# Calculated lattice parameter a and density of states near the Fermi level of crystals of space group P4/mmm that contain silicon

Consider the 8 crystals of space group P4/mmm that contain silicon in the table below, whose lattice parameter a and density of states near the Fermi level have been obtained from WC calculations run in Quantum ESPRESSO 7.5. The mean atomic mass is fixed by the formula, so it is not among the calculated results.

```
crystal,mean atomic mass (u),a (Å),DOS within 0.2 eV of the Fermi level (states/eV per atom)
TiMoSi4,42.69,3.189,0.34
WMoSi4,65.36,3.209,0.09
NbMoSi4,50.20,3.231,0.25
TiRuSi2,51.28,3.852,0.58
ZrRuSi2,62.12,3.962,0.53
HfTaRu4Si4,87.61,4.017,0.56
ZrHfRu4Si4,78.63,4.060,0.42
VRuSi2,52.05,4.201,0.81
```

If we order the crystals by lattice parameter a, the density of states near the Fermi level mostly increases along the list, so a larger lattice parameter a tends to come with a higher density of states near the Fermi level. A case that runs against it is ZrHfRu4Si4, whose lattice parameter a of 4.060 Å exceeds the 3.852 Å of TiRuSi2, while its density of states near the Fermi level of 0.42 states/eV per atom is lower than the value for TiRuSi2, 0.58 states/eV per atom. The lattice parameter a is largest for VRuSi2, at 4.201 Å, and smallest for TiMoSi4, at 3.189 Å.